Poisson's ratio and volume per atom for a set of crystals that contain sulfur

Below are the Poisson's ratio and volume per atom of 20 crystals that contain sulfur. They come from LDA calculations in VASP.

```
crystal                    Poisson's ratio  volume per atom (Å³)
Cd4TeSe2S (Pm)                        0.37                27.793
Ba4Se3S5 (P1)                         0.36                28.700
Cd4Te3S (Pmm2)                        0.36                30.603
LiBS2 (P3m1)                          0.35                14.335
Au4S3O3 (C2)                          0.34                16.240
ZnS (wurtzite)                        0.32                18.688
Y4SeS3 (Pm-3m)                        0.31                20.587
Zn4TeSe2S (Amm2)                      0.31                22.227
SrGeS3 (cubic perovskite)             0.30                21.093
K2S (antifluorite)                    0.30                31.109
LaS (rock salt)                       0.30                24.020
K2TaNbS6 (P4/mmm)                     0.29                21.782
Be3CdSe3S (R3m)                       0.29                18.307
Sn3PbS4 (Pm-3m)                       0.28                23.585
PbS (rock salt)                       0.28                25.045
Pb2SeS (C2/m)                         0.28                26.344
GeSnS2 (Cm)                           0.24                20.909
Si4Se7S (P3m1)                        0.22                20.279
Mg5SeS4 (I4/mmm)                      0.22                17.462
Ge2SeS (P4/mmm)                       0.21                19.897
```

The volume per atom does not follow the Poisson's ratio in any clear way here. On average, the Poisson's ratio is 0.35 for the 3 crystals that contain tellurium. For the rest, it is 0.29.

These calculations do not show whether all of these crystals can be made. Some exist only on paper.